**Films that contain selenium: surface energy and mean nearest-neighbour distance**

For 7 films that contain selenium, we calculated the surface energy and mean nearest-neighbour distance with MACE-MPA-0, running MACE 0.3.16. Here is what came out.

| crystal | crystal structure | film | surface energy (J/m²) | mean nearest-neighbour distance (Å) |
|---|---|---|---|---|
| BaSeO4(100) | Pnma | 4.6 Å | 0.40 | 1.855 |
| FeSe2(100) | Pnnm | 7.1 Å | 1.16 | 2.271 |
| HgSe(10-10) | P3_121 | 13.5 Å | 0.19 | 2.561 |
| Tl3AsSe3(11-20) | R3m | 9.8 Å | 0.19 | 2.706 |
| Zn2SeS(11-20) | R3m | 4.0 Å | 0.26 | 2.314 |
| Cd2SeS(100) | Pmn2_1 | 8.4 Å | 0.27 | 2.558 |
| Sn3Se2S(10-10) | P-3m1 | 7.2 Å | 0.21 | 2.757 |

On the whole, the mean nearest-neighbour distance goes down as the surface energy goes up, although some crystals may not fit the trend. Compare Sn3Se2S(10-10) with HgSe(10-10). The surface energy is higher for Sn3Se2S(10-10) (0.21 J/m² against 0.19 J/m²), but the mean nearest-neighbour distance of Sn3Se2S(10-10) is larger (2.757 Å against 2.561 Å).